Distance to the site's neighbours and gap between filled and empty levels of silicon-doped crystals that contain sulfur

Calculations with r2SCAN+rVV10 in the unnamed plane-wave code gave the distance to the site's neighbours and gap between filled and empty levels of 9 silicon-doped crystals that contain sulfur, which are collected in the table.

```
crystal     crystal structure                                                              defect  mean distance to neighbours (Å)  gap between filled and empty levels (eV)
ZnS                       R3m                                          Si-doped, cell of 30 atoms                           2.4625                                      1.49
InS                      Pnnm                                          Si-doped, cell of 32 atoms                           2.4302                                      1.43
PdGeS3                   C2/m                                          Si-doped, cell of 30 atoms                           2.1429                                      1.34
ZnCu2GeS4               I-42m                                          Si-doped, cell of 40 atoms                           2.1540                                      0.93
CuIrGeS4                 Imma                                          Si-doped, cell of 28 atoms                           2.3329                                      0.85
CdS               zinc blende                                          Si-doped, cell of 32 atoms                           2.5138                                      0.72
HfS3                   P2_1/m                                          Si-doped, cell of 32 atoms                           2.7796                                      0.38
GaS                  P6_3/mmc                                          Si-doped, cell of 32 atoms                           2.2580                                      0.00
Ga2In2Se3S               P3m1  Si-doped, +1% biaxial strain in the (0001) plane, cell of 32 atoms                           2.4397                                      0.00
```

The distance to the site's neighbours ranges from 2.1429 Å for Si-doped PdGeS3 to 2.7796 Å for Si-doped HfS3. In this table the gap between filled and empty levels and the distance to the site's neighbours show no clear relation. For the 3 entries that contain germanium, the mean distance to the site's neighbours comes to 2.2099 Å. The rest of the table averages 2.4806 Å.